Crystals of space group R-3: calculated band gap and net spin moment per atom

For 10 crystals of space group R-3, the band gap and net spin moment per atom were calculated in GPAW 26.7.0 at the PBEsol level and are listed below. Structures used here had been relaxed beforehand with PBE. No calculation is behind the mean atomic mass. It is fixed by the formula. Band gaps calculated with PBEsol are usually smaller than measured ones.

```
crystal    mean atomic mass (u)  band gap (eV)  net moment per atom (μB)
AlFeBi2O6                    60          0.732                     0.500
HfNiO3                       57          1.097                     0.400
HfMnO3                       56          2.240                     0.000
La2GaFeO6                    50          0.452                     0.498
La2AlFeO6                    46          0.365                     0.497
TiCoO3                       31          0.000                     0.600
TiNiO3                       31          0.819                     0.400
TiFeO3                       30          0.000                     0.800
ZnNiC2O6                     24          1.550                     0.200
CaLi3MnN3                    20          0.861                     0.000
```

Crystals with a larger band gap mostly have a smaller net spin moment per atom, though not in every case. Against the tendency, AlFeBi2O6 shows a larger band gap than La2AlFeO6 (0.732 eV vs. 0.365 eV), while its net spin moment per atom is larger (0.500 μB vs. 0.497 μB). The 3 crystals that contain titanium have a mean band gap of 0.273 eV. The others average 1.042 eV.